## Data memo: band gap, electron affinity and ionisation energy of films that contain germanium

For each of 19 films that contain germanium, the band gap, electron affinity and ionisation energy were calculated with PBE using Quantum ESPRESSO and are given in the table below. Before these calculations, all structures had been relaxed with PBEsol.

```json
[
  {"crystal": "SiGeO4(001)", "crystal structure": "P-42_1m", "film": "5.6 Å", "band gap (eV)": 2.88, "electron affinity (eV)": 5.1, "ionisation energy (eV)": 8.012},
  {"crystal": "HfGeO4(100)", "crystal structure": "Cmmm", "film": "6.5 Å", "band gap (eV)": 1.81, "electron affinity (eV)": 6.2, "ionisation energy (eV)": 8.052},
  {"crystal": "GeO2(101)", "crystal structure": "rutile", "film": "9.7 Å", "band gap (eV)": 1.77, "electron affinity (eV)": 5.6, "ionisation energy (eV)": 7.328},
  {"crystal": "ZnGeN2(010)", "crystal structure": "Pna2_1", "film": "9.6 Å", "band gap (eV)": 1.67, "electron affinity (eV)": 4.3, "ionisation energy (eV)": 5.974},
  {"crystal": "TiGeO4(001)", "crystal structure": "P-42_1m", "film": "17.6 Å", "band gap (eV)": 1.57, "electron affinity (eV)": 4.2, "ionisation energy (eV)": 5.726},
  {"crystal": "SiGe2Sn(11-20)", "crystal structure": "R3m", "film": "6.2 Å, H-capped", "band gap (eV)": 1.28, "electron affinity (eV)": 3.4, "ionisation energy (eV)": 4.686},
  {"crystal": "ZrGeO4(100)", "crystal structure": "Cmmm", "film": "13.1 Å", "band gap (eV)": 1.22, "electron affinity (eV)": 6.5, "ionisation energy (eV)": 7.725},
  {"crystal": "Si2Ge(110)", "crystal structure": "C2/m", "film": "11.1 Å, H-capped", "band gap (eV)": 1.21, "electron affinity (eV)": 3.6, "ionisation energy (eV)": 4.789},
  {"crystal": "Si2Ge2SbN3O2(100)", "crystal structure": "–", "film": "10 Å, Sb at the surface", "band gap (eV)": 1.14, "electron affinity (eV)": 3.4, "ionisation energy (eV)": 4.500},
  {"crystal": "Ge3S2O4(101)", "crystal structure": "–", "film": "7 Å, S at the surface", "band gap (eV)": 1.09, "electron affinity (eV)": 5.2, "ionisation energy (eV)": 6.240},
  {"crystal": "SiGe(110)", "crystal structure": "zinc blende", "film": "9.8 Å, H-capped", "band gap (eV)": 1.09, "electron affinity (eV)": 3.4, "ionisation energy (eV)": 4.527},
  {"crystal": "GeSnO4(010)", "crystal structure": "Cmmm", "film": "9.8 Å", "band gap (eV)": 0.97, "electron affinity (eV)": 6.2, "ionisation energy (eV)": 7.140},
  {"crystal": "MgGeN2(11-20)", "crystal structure": "P3m1", "film": "9.6 Å", "band gap (eV)": 0.81, "electron affinity (eV)": 4.0, "ionisation energy (eV)": 4.820},
  {"crystal": "Ge3Se2O4(101)", "crystal structure": "–", "film": "7 Å, Se at the surface", "band gap (eV)": 0.69, "electron affinity (eV)": 4.6, "ionisation energy (eV)": 5.241},
  {"crystal": "GeSn(110)", "crystal structure": "zinc blende", "film": "10.8 Å, H-capped", "band gap (eV)": 0.51, "electron affinity (eV)": 3.9, "ionisation energy (eV)": 4.426},
  {"crystal": "GeSnPCl(11-20)", "crystal structure": "R3m", "film": "7.8 Å", "band gap (eV)": 0.48, "electron affinity (eV)": 4.2, "ionisation energy (eV)": 4.630},
  {"crystal": "Si3GeBr(010)", "crystal structure": "–", "film": "13 Å, H-capped, Br at the surface", "band gap (eV)": 0.48, "electron affinity (eV)": 4.8, "ionisation energy (eV)": 5.246},
  {"crystal": "Sc2GeTe3Se(010)", "crystal structure": "Imm2", "film": "8.7 Å", "band gap (eV)": 0.28, "electron affinity (eV)": 4.2, "ionisation energy (eV)": 4.431},
  {"crystal": "SiGe2C(11-20)", "crystal structure": "P3m1", "film": "7.1 Å", "band gap (eV)": 0.16, "electron affinity (eV)": 4.2, "ionisation energy (eV)": 4.396}
]
```

The electron affinity of SiGeO4(001), 5.1 eV, is close to that of Ge3S2O4(101), 5.2 eV. Their ionisation energies differ clearly: 8.012 eV against 6.240 eV. As a rule, the ionisation energy is higher for the crystals whose electron affinity is larger. One exception is SiGe2C(11-20) against SiGe2Sn(11-20): SiGe2C(11-20) has the larger electron affinity (4.2 eV against 3.4 eV), yet its ionisation energy is lower (4.396 eV against 4.686 eV).